Calculated maximum atomic spin moments of crystals of three elements

Using PBE in CP2K, we obtained the maximum atomic spin moments of 8 crystals of three elements. The table shows them. We used structures relaxed with PBEsol. The mean atomic mass follows directly from the composition. It is not computed.

| crystal | max. spin moment of an atom (μB) | mean atomic mass (u) |
|---|---|---|
| MnHgTe2 (Pmmm) | 4.537 | 127.7 |
| BaFe2Se3 (Pnma) | 2.792 | 81.0 |
| TiCoO3 (R-3) | 2.590 | 31.0 |
| MnGa2Fe (P4/mmm) | 2.518 | 62.6 |
| Fe3Mo3Sn2 (Amm2) | 2.461 | 86.6 |
| ZnCrF6 (R-3) | 1.976 | 28.9 |
| ZrAlFe4 (F-43m) | 1.753 | 56.9 |
| Ir2Pb2O5 (P4/mmm) | 0.681 | 97.6 |

The largest maximum atomic spin moment in the table belongs to MnHgTe2 (4.537 μB). The smallest maximum atomic spin moment belongs to Ir2Pb2O5 (0.681 μB). We find no clear link between maximum atomic spin moment and mean atomic mass in these crystals.